**The formation energy, density and volume per atom of crystals of two elements as calculated**

This table holds calculated formation energy, density and volume per atom for 14 crystals of two elements. I ran the calculations in SevenNet at the SevenNet-l3i5 level. The mean atomic mass is listed for reference and follows from the formula alone.

| crystal | structure | mean atomic mass (u) | formation energy (eV/atom) | density (g/cm³) | volume per atom (Å³) |
|---|---|---|---|---|---|
| AlSb | I-4m2 | 74 | 0.06 | 5.231 | 23.610 |
| SiGe | Cm | 50 | 0.01 | 3.807 | 21.964 |
| Li5Bi | R32 | 41 | −0.32 | 3.317 | 20.331 |
| ZnS | R3m | 49 | −0.82 | 3.995 | 20.251 |
| Zr3N | P6_322 | 72 | −1.00 | 6.457 | 18.494 |
| Ta2O5 | Pbam | 63 | −2.77 | 5.782 | 18.130 |
| NbW | R-3m | 138 | 0.08 | 13.239 | 17.356 |
| PtGe | Pnma | 134 | −0.49 | 13.120 | 16.942 |
| NbRh | Pmma | 98 | −0.40 | 10.059 | 16.163 |
| TiAl2 | I4_1/amd | 34 | −0.47 | 3.535 | 15.946 |
| RuGe | P2_13 | 87 | −0.29 | 9.782 | 14.743 |
| V2Mn | CdI2 type | 52 | −0.14 | 6.884 | 12.610 |
| AlCu3 | Fm-3m | 54 | −0.18 | 7.277 | 12.415 |
| SbF3 | Fm-3m | 45 | −1.95 | 6.439 | 11.524 |

Crystals with a higher mean atomic mass mostly have a higher density as well. One deviation concerns AlSb and V2Mn: with 74 u against 52 u, AlSb has the higher mean atomic mass, yet its density, 5.231 g/cm³, is lower than the 6.884 g/cm³ of V2Mn. The volume per atom explains the result. For AlSb it is 23.610 Å³, for V2Mn only 12.610 Å³, and this outweighs the heavier atoms of AlSb, so AlSb is the less dense of the two.